## Crystals of space group P3m1: formation energies

Here you will find calculated values of the formation energies for 10 crystals of space group P3m1. The calculations were done with PBEsol in GPAW 26.7.0. The mean atomic mass needs no calculation. It is given by the formula of each crystal.

| crystal | formation energy (eV/atom) | mean atomic mass (u) |
|---|---|---|
| Si5Sn3C4 | 0.51 | 45.4 |
| Si5Ge3C4 | 0.40 | 33.9 |
| CdSnTeS | -0.27 | 97.7 |
| CoNiSi | -0.52 | 48.6 |
| Hf2Si4Ge5C | 0.32 | 70.4 |
| Rh3Ru7 | 0.00 | 101.6 |
| MgZnGe2O4 | -1.33 | 37.4 |
| Mg2ZnCdTe4 | -0.59 | 92.1 |
| Cd3SnO4 | -1.01 | 65.0 |
| Ta3NbIr8 | -0.28 | 181.1 |

Of all crystals in the table, Si5Sn3C4 has the highest formation energy (0.51 eV/atom) and MgZnGe2O4 the lowest (-1.33 eV/atom). The formation energy does not follow the mean atomic mass in any clear way here. The 3 crystals that contain carbon have a mean formation energy of 0.41 eV/atom, and the others one of -0.57 eV/atom.